Fermi velocities for a set of crystals of space group R3m

This table gives the Fermi velocities of 10 crystals of space group R3m, as obtained from r2SCAN calculations carried out in VASP 6.6.1. The geometries entering these calculations come from a prior relaxation with PBE. The column with the mean atomic mass contains no calculated values. These follow from the formula of each crystal.

| crystal | mean atomic mass (u) | mean Fermi velocity (×10⁵ m/s) |
|---|---|---|
| SnPbBiSb | 164.2 | 6.8 |
| HgSnBiAs | 150.8 | 4.6 |
| HgPtAs2 | 136.4 | 6.5 |
| Hg2AsF | 123.8 | 4.8 |
| CdPtAs2 | 114.3 | 6.2 |
| ZnPtAs2 | 102.6 | 5.9 |
| InBSb2 | 92.3 | 4.4 |
| In2AsN | 79.6 | 3.7 |
| CoPdSeO | 65.1 | 2.7 |
| TiNbSiC | 45.2 | 4.3 |

Looking down the table, one sees that the Fermi velocity mostly follows the mean atomic mass: crystals with a higher mean atomic mass usually have a higher Fermi velocity. The trend does not hold for HgSnBiAs and CdPtAs2. Although HgSnBiAs has the higher mean atomic mass of the two (150.8 u against 114.3 u), its Fermi velocity is lower than that of CdPtAs2 (4.6 ×10⁵ m/s against 6.2 ×10⁵ m/s). The highest Fermi velocity in the table belongs to SnPbBiSb, with 6.8 ×10⁵ m/s, and the lowest Fermi velocity to CoPdSeO, with 2.7 ×10⁵ m/s. Averaged over the 3 crystals that contain platinum, the Fermi velocity is 6.2 ×10⁵ m/s. For the others, the mean is 4.5 ×10⁵ m/s. Consider ZnPtAs2 5.9 ×10⁵ m/s, CdPtAs2 6.2 ×10⁵ m/s, HgPtAs2 6.5 ×10⁵ m/s. Here one element is exchanged for the one below it in the same group, and each exchange raises the Fermi velocity.